The table below lists the maximum atomic spin moment and work function of 11 single layers, all calculated with LDA in VASP. The crystal structures used here had been relaxed beforehand with PBE+D3(BJ).

```
crystal    max. spin moment of an atom (μB)  work function (eV)
Fe2TeS                                1.496                4.60
CrWGe2Te6                             2.920                4.76
VTe2                                  0.250                4.88
TiBr3                                 0.855                5.16
VSe2                                  0.115                5.31
HfVSe4                                0.933                5.53
VSnSeS3                               0.408                5.83
VCl3                                  1.807                5.90
HfVS4                                 0.765                5.97
MnS2                                  2.627                6.00
CoO2                                  0.768                8.02
```

Knowing the work function of a crystal here does not tell you much about its maximum atomic spin moment, since the two are not related in any obvious way. The largest work function in the table belongs to CoO2 (8.02 eV), and the smallest to Fe2TeS (4.60 eV).